Below are 9 crystals that contain zinc. The Young's modulus and Debye temperature in the table come from PBEsol calculations run in VASP. The mean atomic mass follows from the formula alone and was not computed.

```json
[
  {"crystal": "CaZnO2", "structure": "I4_1/amd", "Young's modulus (GPa)": 161.3, "mean atomic mass (u)": 34.4, "elastic Debye temperature (K)": 523},
  {"crystal": "ZnCd3Se4", "structure": "Pm", "Young's modulus (GPa)": 46.5, "mean atomic mass (u)": 89.8, "elastic Debye temperature (K)": 196},
  {"crystal": "MgZnO2", "structure": "R-3m", "Young's modulus (GPa)": 221.3, "mean atomic mass (u)": 30.4, "elastic Debye temperature (K)": 631},
  {"crystal": "Zn3CdO4", "structure": "P-43m", "Young's modulus (GPa)": 87.0, "mean atomic mass (u)": 46.6, "elastic Debye temperature (K)": 328},
  {"crystal": "ZnAg", "structure": "R-3m", "Young's modulus (GPa)": 83.4, "mean atomic mass (u)": 86.6, "elastic Debye temperature (K)": 243},
  {"crystal": "ZnIn", "structure": "C2/m", "Young's modulus (GPa)": 48.5, "mean atomic mass (u)": 90.1, "elastic Debye temperature (K)": 191},
  {"crystal": "Mg5Zn2O7", "structure": "R-3m", "Young's modulus (GPa)": 252.3, "mean atomic mass (u)": 26.0, "elastic Debye temperature (K)": 735},
  {"crystal": "Mg3ZnCd2Se3S3", "structure": "P31m", "Young's modulus (GPa)": 47.7, "mean atomic mass (u)": 58.0, "elastic Debye temperature (K)": 244},
  {"crystal": "Mg2ZnCdSe2S2", "structure": "Cmm2", "Young's modulus (GPa)": 51.1, "mean atomic mass (u)": 56.1, "elastic Debye temperature (K)": 256}
]
```

Mg5Zn2O7 has the highest Debye temperature in the table at 735 K, and ZnIn the lowest Debye temperature at 191 K. If you rank the rows by mean atomic mass, the Debye temperature comes out in exactly the opposite order.